## Elastic constant C12, elastic constant C11 and minimum optical phonon frequency of crystals that contain phosphorus: calculated values

Each row of the table is one of 14 crystals that contain phosphorus. The columns give elastic constant C12, elastic constant C11 and minimum optical phonon frequency, calculated with PET-OMat-S and the program UPET 0.3.1.

```
crystal        structure  C12 (GPa)  C11 (GPa)  min. optical phonon at Γ (cm⁻¹)
B2PN               P-3m1      467.4      10.53                           -609.7
Ba2TaPS6             R-3       85.1      66.37                           -256.9
PdPtP              P-62m      192.2     178.52                            -64.9
K2AuPCl6           Fm-3m       34.8      17.77                            -39.4
Ga5SbP6             P3m1       69.8      89.62                             13.5
In4SbP3             P3m1       36.1      79.48                             31.8
Ga3In2As4P           R3m       34.5      99.43                             34.0
GaIn5P6             P3m1       42.0     105.07                             35.3
Cu2SnAsP            P4mm       35.6      78.63                             53.9
Al5AsP4              R3m       49.3     147.71                             61.5
GaIn2P3            I-4m2       24.4     116.37                             65.0
MgCuP           P6_3/mmc      110.3     175.89                             71.2
Al3B3PN5            P3m1      184.6     321.28                             89.5
Ir2P        antifluorite      131.8     552.38                            172.3
```

Compare any two crystals in the table. In most cases, the one with the higher elastic constant C11 also has the higher minimum optical phonon frequency. An exception to the trend: PdPtP has a higher elastic constant C11 than Cu2SnAsP (178.52 GPa against 78.63 GPa), but a lower minimum optical phonon frequency (-64.9 cm⁻¹ against 53.9 cm⁻¹). The minimum optical phonon frequency ranges from -609.7 cm⁻¹ for B2PN to 172.3 cm⁻¹ for Ir2P. So Ir2P has the highest value, and B2PN has the lowest. Look at the signs of the phonon frequencies in the table. A negative value marks an imaginary frequency. Such a frequency tells us that this form of the structure is not stable.